The table lists the minimum direct gap, surface energy and electron affinity of 10 films with (11-20) faces that contain phosphorus, as calculated with PBE in VASP.

| crystal | crystal structure | film | minimum direct gap (eV) | surface energy (J/m²) | electron affinity (eV) |
|---|---|---|---|---|---|
| Ga3AsPN(11-20) | P3m1 | 3.7 Å | 2.25 | 0.231 | 3.4 |
| Ga2SbP(11-20) | P3m1 | 8.3 Å | 1.21 | 0.336 | 3.9 |
| In4P3N(11-20) | R3m | 4.1 Å | 1.57 | 0.376 | 3.8 |
| AlIn2As2P(11-20) | P3m1 | 8.4 Å | 1.22 | 0.528 | 3.9 |
| GaIn4P5(11-20) | R3m | 8.3 Å | 1.31 | 0.555 | 4.0 |
| AlGa2AsP2(11-20) | P3m1 | 4.0 Å | 1.99 | 0.555 | 3.7 |
| Al3InP4(11-20) | P3m1 | 4.0 Å | 2.32 | 0.585 | 3.7 |
| Ga4As3P(11-20) | R3m | 6.0 Å | 0.68 | 0.628 | 4.7 |
| AlP(11-20) | wurtzite | 3.9 Å | 2.42 | 0.683 | 3.7 |
| Al2GaAsP2(11-20) | P3m1 | 7.9 Å | 1.48 | 0.751 | 4.2 |

The minimum direct gap is mostly smaller where the electron affinity is larger. An exception is formed by Al2GaAsP2(11-20) and Ga2SbP(11-20): the electron affinity of Al2GaAsP2(11-20) (4.2 eV) is larger than that of Ga2SbP(11-20) (3.9 eV), yet its minimum direct gap (1.48 eV) is larger than that of Ga2SbP(11-20) (1.21 eV). Among the crystals listed, Ga4As3P(11-20) has the largest electron affinity, at 4.7 eV, and Ga3AsPN(11-20) the smallest, at 3.4 eV.